Here we compare 9 crystals that contain zirconium. For each one the table gives the volume per atom and formation energy. The values come from LDA calculations in VASP 6.6.1.

| crystal | volume per atom (Å³) | formation energy (eV/atom) |
|---|---|---|
| ZrO2 (P4_2/nmc) | 10.8 | -3.88 |
| ZrNbO4 (P2_1) | 10.9 | -3.40 |
| BaNaZrTaO6 (F-43m) | 13.3 | -3.33 |
| SrZr2PbO6 (P4/mmm) | 13.9 | -3.22 |
| ZrTiSiGe (Pmmm) | 16.2 | -0.58 |
| ZrPtGe2 (Pmma) | 16.8 | -0.64 |
| ZrTiGe2 (Pmma) | 16.8 | -0.60 |
| Zr6FeTe2 (P-62m) | 20.1 | -0.63 |
| Zr2Se3S (P3m1) | 22.9 | -1.43 |

ZrO2 shows the smallest volume per atom, 10.8 Å³. Zr2Se3S shows the largest, 22.9 Å³. Crystals with a larger volume per atom mostly have a higher formation energy as well. An exception is Zr2Se3S against ZrTiSiGe: Zr2Se3S has the larger volume per atom of the two (22.9 Å³ against 16.2 Å³), yet its formation energy of -1.43 eV/atom is lower than that of ZrTiSiGe (-0.58 eV/atom). The 4 crystals that contain oxygen have a mean volume per atom of 12.2 Å³. The others have a mean of 18.6 Å³.